The table below lists the Poisson's ratio, maximum zone-centre phonon frequency without LO shift and Fermi velocity of 9 crystals that contain tungsten, all calculated with HSE06 in the unnamed code.

```
crystal  structure  Poisson's ratio  max. phonon at Γ, no LO shift (cm⁻¹)  mean Fermi velocity (×10⁵ m/s)
Pt2WMo      P4/mmm            0.278                                227.05                            5.42
Rh2WMo      P4/mmm            0.268                                229.04                            8.58
TaW2Mo     Heusler            0.311                                230.50                            9.48
NbWMo2       F-43m            0.310                                257.65                            9.28
NbWMo2      P4/mmm            0.305                                279.77                            7.94
AlCu2W      P4/mmm            0.284                                303.27                            8.66
Ti2NiW      P4/mmm            0.353                                317.36                            4.74
WMoN2         P3m1            0.373                                756.67                            4.09
AlWN2         P3m1            0.315                                801.54                            2.79
```

- As a general trend, a crystal with a higher Poisson's ratio tends to have a higher maximum zone-centre phonon frequency without LO shift too.
- One case running against this is TaW2Mo, whose Poisson's ratio (0.311) exceeds that of AlCu2W (0.284) while its maximum zone-centre phonon frequency without LO shift (230.50 cm⁻¹) is lower than that of AlCu2W (303.27 cm⁻¹).
- The Poisson's ratio hardly separates TaW2Mo (0.311) from AlWN2 (0.315). The maximum zone-centre phonon frequency without LO shift, by contrast, does: 230.50 cm⁻¹ against 801.54 cm⁻¹.